Calculated density and bulk modulus for crystals of three elements

The table lists density and bulk modulus for 11 crystals of three elements, calculated with PET-OMat-S+D3(BJ) in UPET 0.3.1.

```
crystal	structure	density (g/cm³)	bulk modulus (GPa)
ScAlN2	Pmmn	4.24	232
TaV3O10	P1	5.38	117
LuNiSb	half-Heusler	10.01	104
Al5B2P7	Imm2	2.54	102
Ge2N2O	Cmc2_1	4.56	62
WMo3S8	Cmcm	5.75	61
LaYSe3	Pnma	5.61	57
As4Se3S3	Cm	4.77	30
In2TeS	P3m1	5.30	28
ZnCdCl4	P2/m	3.79	22
NbI2Cl2	Immm	4.64	17
```

Knowing the bulk modulus of a crystal here says little about its density. The bulk modulus of LuNiSb is 104 GPa, that of Al5B2P7 is 102 GPa, nearly the same. The density is 10.01 g/cm³ for LuNiSb but 2.54 g/cm³ for Al5B2P7. The bulk modulus ranges from 17 GPa for NbI2Cl2 to 232 GPa for ScAlN2.